### Results for films with (11-20) faces: mean nearest-neighbour distance and density of states near the Fermi level

Listed below are 8 films with (11-20) faces together with their mean nearest-neighbour distance and density of states near the Fermi level. Each value is the result of a PBE calculation performed in GPAW 26.7.0.

<table>
<tr><th>crystal</th><th>crystal structure</th><th>film</th><th>mean nearest-neighbour distance (Å)</th><th>DOS within 0.2 eV of the Fermi level (states/eV per atom)</th></tr>
<tr><td>LiHfGa(11-20)</td><td>P-6m2</td><td>4.4 Å</td><td>2.9146</td><td>1.2</td></tr>
<tr><td>VMnBi2(11-20)</td><td>P-3m1</td><td>8.4 Å</td><td>2.7814</td><td>0.8</td></tr>
<tr><td>YAuGe(11-20)</td><td>P6_3mc</td><td>6.7 Å</td><td>2.7764</td><td>0.6</td></tr>
<tr><td>Rh2Ir(11-20)</td><td>CdI2 type</td><td>4.1 Å</td><td>2.5573</td><td>2.1</td></tr>
<tr><td>AlCu(11-20)</td><td>WC type</td><td>8.4 Å</td><td>2.5078</td><td>0.4</td></tr>
<tr><td>ZnGeAsP(11-20)</td><td>R3m</td><td>6.0 Å</td><td>2.3832</td><td>0.4</td></tr>
<tr><td>Be(11-20)</td><td>hcp</td><td>3.4 Å</td><td>2.1334</td><td>0.2</td></tr>
<tr><td>TaSiC2(11-20)</td><td>R3m</td><td>4.8 Å</td><td>1.8997</td><td>0.3</td></tr>
</table>

At the two ends of the range in density of states near the Fermi level are Be(11-20), with 0.2 states/eV per atom, and Rh2Ir(11-20), with 2.1 states/eV per atom. As a rule, the crystals whose density of states near the Fermi level is higher are also those whose mean nearest-neighbour distance is larger. The tendency is not without exceptions. The tendency does not hold for Rh2Ir(11-20) and VMnBi2(11-20): with 2.1 states/eV per atom the density of states near the Fermi level of Rh2Ir(11-20) is higher than the 0.8 states/eV per atom of VMnBi2(11-20), while the mean nearest-neighbour distance of Rh2Ir(11-20), 2.5573 Å, is smaller than that of VMnBi2(11-20), 2.7814 Å.